For 9 films with (0001) faces that contain indium, I calculated the mean nearest-neighbour distance and work function with PBE in VASP 6.6.1. The results are in the table below.

| crystal | crystal structure | film | mean nearest-neighbour distance (Å) | work function (eV) |
|---|---|---|---|---|
| In2Ag(0001) | – | 7 Å, In at the surface | 2.92 | 3.651 |
| In2Tl3(0001) | – | 14 Å, In at the surface | 3.43 | 3.738 |
| In(0001) | – | 14 Å, In at the surface | 3.36 | 3.861 |
| Al3In(0001) | P6_3/mmc | 10.3 Å | 2.92 | 3.994 |
| In3Ag3Au2(0001) | – | 10 Å, In at the surface | 2.93 | 4.062 |
| In3Cu2(0001) | – | 14 Å, Cu at the surface | 2.82 | 4.077 |
| In3Ni2(0001) | P-3m1 | 10.7 Å | 2.66 | 4.121 |
| Mg7In2Au3(0001) | – | 13 Å, In at the surface | 2.80 | 4.126 |
| GaInP2(0001) | – | 13 Å, In at the surface | 2.35 | 4.807 |

In the table, GaInP2(0001) has the largest work function and In2Ag(0001) the smallest work function, with values of 4.807 eV and 3.651 eV respectively. There is a general tendency for the work function to be smaller where the mean nearest-neighbour distance is larger. This does not hold for In(0001) and In2Ag(0001). The mean nearest-neighbour distance of In(0001) is larger, at 3.36 Å against 2.92 Å, but its work function is larger, at 3.861 eV against 3.651 eV.